The table lists the mean nearest-neighbour distance and formation energy of 14 crystals that contain nitrogen, calculated with PBE+D3(BJ) in VASP 6.6.1. The mean atomic mass follows directly from the formula and was not calculated.

```
crystal,structure,mean nearest-neighbour distance (Å),mean atomic mass (u),formation energy (eV/atom)
B6PN5,Amm2,1.484,13.82,-0.796
AlB3N4,Pmm2,1.499,14.43,-0.862
ScAlB10N12,Imm2,1.493,14.51,-1.029
ScB7N8,Imm2,1.497,14.54,-0.721
ScB5N6,P-6m2,1.587,15.25,-0.103
InB7N8,Cm,1.492,18.91,-0.881
InB7N8,Pmm2,1.502,18.91,-0.491
InB5N6,P-6m2,1.628,21.08,0.419
B4SbN3,Pmm2,1.491,25.88,0.125
GaN,P6_3mc,1.947,41.87,-0.297
BiPN2Cl4,Cm,1.978,51.22,-0.200
InCuNCl,R3m,2.319,56.96,0.057
HgSiN2,P-6m2,1.980,64.17,1.165
WN,I4/mmm,2.083,98.92,-0.135
```

In most cases, the crystal with the higher mean atomic mass also has the larger mean nearest-neighbour distance. This does not hold for B4SbN3 and AlB3N4. The mean atomic mass of B4SbN3, 25.88 u, exceeds the 14.43 u of AlB3N4, but the mean nearest-neighbour distance of B4SbN3 is smaller: 1.491 Å against 1.499 Å. The largest mean nearest-neighbour distance belongs to InCuNCl, at 2.319 Å. The smallest belongs to B6PN5, at 1.484 Å.